Below you will find 6 crystals of space group P3m1 with their band gap and elastic constant C12, all of them computed with PBE in GPAW.

\begin{tabular}{lrr}
\hline
crystal & band gap (eV) & C12 (GPa) \\
\hline
Li3LaAsP & 0.564 & 23.09 \\
Cd3TeSeS & 0.000 & 33.49 \\
AlIn2As2P & 0.348 & 37.34 \\
CdHgS2 & 0.249 & 44.43 \\
Si3SnC4 & 1.103 & 93.11 \\
TiMoC & 0.000 & 147.07 \\
\hline
\end{tabular}

Knowing the elastic constant C12 of one of these crystals doesn't tell you much about its band gap.